For 13 crystals that contain hafnium, I calculated the mean nearest-neighbour distance and transverse speed of sound with PET-OMat-S as implemented in UPET. The results are collected in the following table.

\begin{tabular}{lrrr}
\hline
crystal & structure & mean nearest-neighbour distance (Å) & transverse speed of sound (km/s) \\
\hline
Hf3Ti3Al6C10 & P-3m1 & 2.097 & 4.77 \\
ZrHf2Ti2N5 & R3m & 2.205 & 3.94 \\
Hf2Ti2VN5 & I4mm & 2.119 & 3.92 \\
HfVO4 & I4\_1md & 1.971 & 3.73 \\
HfGeO4 & Cmmm & 1.958 & 3.71 \\
ZrHf2CN2 & P3m1 & 2.264 & 3.69 \\
Hf2Nb3C2N3 & C2/m & 2.205 & 3.69 \\
Hf5CN4 & I4/m & 2.262 & 3.34 \\
HfTiV2O8 & Pm & 1.839 & 2.64 \\
HfNbGa4 & Pmmm & 2.647 & 2.43 \\
HfNiPb & half-Heusler & 2.686 & 2.31 \\
HfCo3 & R-3m & 2.514 & 2.13 \\
Hf4Pt7Ge6 & Im-3m & 2.683 & 1.01 \\
\hline
\end{tabular}

In this set, the mean nearest-neighbour distance is largest for HfNiPb and smallest for HfTiV2O8. In general, the transverse speed of sound is lower where the mean nearest-neighbour distance is larger, though not in every case. This does not hold for ZrHf2Ti2N5 and HfTiV2O8. Although the mean nearest-neighbour distance of ZrHf2Ti2N5 is larger (2.205 Å compared with 1.839 Å), its transverse speed of sound of 3.94 km/s is higher than the 2.64 km/s of HfTiV2O8.